For 7 iodine-doped crystals, the table gives the distance to the site's neighbours, maximum gap near the Fermi level and change in volume per atom as calculated with r2SCAN+rVV10 in the unnamed plane-wave code.

| crystal | crystal structure | defect | mean distance to neighbours (Å) | max. gap near the Fermi level (eV) | change in volume (%) |
|---|---|---|---|---|---|
| K2BrClO6 | R3m | I-doped, cell of 40 atoms | 1.814 | 3.923 | 1.74 |
| RuS2 | Pa-3 | I-doped, cell of 48 atoms | 2.488 | 0.470 | 1.66 |
| Cu3AsS4 | Pmn2_1 | I-doped, cell of 32 atoms | 2.713 | 1.013 | 3.50 |
| Zn3Al2Se6 | R3 | I-doped, cell of 44 atoms | 2.914 | 2.433 | 2.08 |
| GeS | Pnma | I-doped, cell of 32 atoms | 2.949 | 1.174 | 2.28 |
| SnS2 | CdI2 type | I-doped, +1.6% biaxial strain in the (0001) plane, cell of 27 atoms | 3.009 | 1.700 | 5.05 |
| InS | Pnnm | I-doped, cell of 32 atoms | 3.031 | 0.852 | 0.36 |

No clear relation between distance to the site's neighbours and maximum gap near the Fermi level appears in these data. Among these crystals, I-doped InS has the largest distance to the site's neighbours, at 3.031 Å, and I-doped K2BrClO6 the smallest distance to the site's neighbours, at 1.814 Å.